## Calculated c-axis lattice thermal conductivity at 300 K and shear modulus for crystals that contain indium

The table lists the c-axis lattice thermal conductivity at 300 K and shear modulus of 8 crystals that contain indium. I calculated all values with PBEsol in the unnamed plane-wave code.

\begin{tabular}{lrrr}
\hline
crystal & structure & c-axis lattice thermal conductivity at 300 K (W/(m K)) & shear modulus (GPa) \\
\hline
Ga2In5N7 & R3m & 35 & 59.24 \\
Ga2In5P7 & R3m & 22 & 35.75 \\
Ga3InSb2As2 & P3m1 & 13 & 30.61 \\
Ga2In5As7 & R3m & 11 & 28.71 \\
GaIn6As7 & R3m & 13 & 27.39 \\
Al3GaIn2Sb6 & P3m1 & 6 & 24.92 \\
Ga2In5Sb7 & R3m & 7 & 22.20 \\
In2SbAs & P3m1 & 8 & 21.97 \\
\hline
\end{tabular}

The highest c-axis lattice thermal conductivity at 300 K in the table belongs to Ga2In5N7 (35 W/(m K)), the lowest to Al3GaIn2Sb6 (6 W/(m K)). Crystals with a higher c-axis lattice thermal conductivity at 300 K mostly have a higher shear modulus as well. An exception to this is In2SbAs. Its c-axis lattice thermal conductivity at 300 K (8 W/(m K)) is higher than that of Al3GaIn2Sb6 (6 W/(m K)), yet its shear modulus (21.97 GPa) is lower than the 24.92 GPa of Al3GaIn2Sb6. For the crystals that contain antimony, 4 in all, the mean c-axis lattice thermal conductivity at 300 K comes to 8 W/(m K), against 20 W/(m K) for the remaining ones.